Calculated values of the density, Debye temperature and elastic constant C11 are reported for 6 crystals of three elements. UPET was used throughout, with PET-OMat-S as the method.

| crystal | density (g/cm³) | elastic Debye temperature (K) | C11 (GPa) |
|---|---|---|---|
| Si4Ge5Sn (I-4m2) | 4.222 | 371.53 | 129.7 |
| Ta3WMo3 (R3m) | 14.366 | 313.59 | 338.0 |
| NiPt2Os (P4/mmm) | 18.719 | 329.65 | 352.6 |
| AlGaCo2 (Heusler) | 7.575 | 470.71 | 226.0 |
| Mg2TeSe (R3m) | 3.462 | 208.54 | 60.7 |
| CsSnBr3 (cubic perovskite) | 3.969 | 140.23 | 43.7 |

A tendency for the density to be higher in crystals whose elastic constant C11 is higher can be seen in the table. A deviation is observed for Mg2TeSe compared with CsSnBr3. Its elastic constant C11 is higher (60.7 GPa against 43.7 GPa), but its density (3.462 g/cm³) is lower than that of CsSnBr3 (3.969 g/cm³). The lowest density is obtained for Mg2TeSe, with 3.462 g/cm³, and the highest for NiPt2Os, with 18.719 g/cm³.